For 9 films with (001) faces we calculated the electron affinity, band gap and mean nearest-neighbour distance with PBEsol in GPAW. The values are set out in the following table.

| crystal | crystal structure | film | electron affinity (eV) | band gap (eV) | mean nearest-neighbour distance (Å) |
|---|---|---|---|---|---|
| OsSe2(001) | – | 9 Å, Se at the surface | 4.6 | 0.3 | 2.3911 |
| Na3PS4(001) | I-43m | 13.8 Å | 3.4 | 2.4 | 2.3448 |
| AlN(001) | rock salt | 12.2 Å | 1.4 | 3.4 | 2.0191 |
| Na2AgCl3(001) | – | 8 Å, Na at the surface | 2.7 | 1.9 | 2.7162 |
| HfTiTeO3(001) | – | 7 Å, Te at the surface | 4.7 | 0.5 | 2.0789 |
| RbK2Br3(001) | – | 10 Å, K at the surface | 1.8 | 4.2 | 3.3163 |
| Sr2PdO3(001) | Immm | 6.4 Å | 2.6 | 0.2 | 2.1997 |
| ZrO2(001) | rutile | 6.5 Å | 2.5 | 4.0 | 1.9411 |
| LiI(001) | – | 15 Å, Li at the surface | 1.7 | 4.3 | 2.8872 |

LiI(001) shows the largest band gap in the table, at 4.3 eV, whilst Sr2PdO3(001) shows the smallest, at 0.2 eV. There is a general tendency for the band gap to be smaller where the electron affinity is larger. This does not hold for every pair. Na3PS4(001) has the larger electron affinity (3.4 eV against 2.6 eV for Sr2PdO3(001)), yet its band gap is larger: 2.4 eV against 0.2 eV.